This report covers 6 crystals that contain oxygen. Their effective electron mass and band gap were obtained from LDA calculations carried out in VASP 6.6.1 and are given in the following table. All calculations start from structures that had previously been relaxed with r2SCAN+D3(BJ). The mean atomic mass is included for reference. It is obtained from the formula and does not depend on the calculations.

```
crystal   structure  electron mass (mₑ)  mean atomic mass (u)  band gap (eV)
H3C8NOF2     P2_1/c                 3.9                  11.1          0.925
CO2            Pnma                 0.8                  14.7          6.392
MgMn2O8       P-3m1                 3.0                  23.8          1.544
HgH3CSO3       C2/c                 0.6                  32.9          3.011
ZnSnO2         P4mm                 0.5                  54.0          0.696
BiIO           Pnma                 0.5                 117.3          1.864
```

The table shows a tendency for the effective electron mass to decrease as the mean atomic mass increases, though not without exceptions. This does not hold for MgMn2O8 and CO2. The mean atomic mass is 23.8 u for MgMn2O8 and 14.7 u for CO2, while the effective electron mass is 3.0 mₑ and 0.8 mₑ, so the effective electron mass of MgMn2O8 is larger.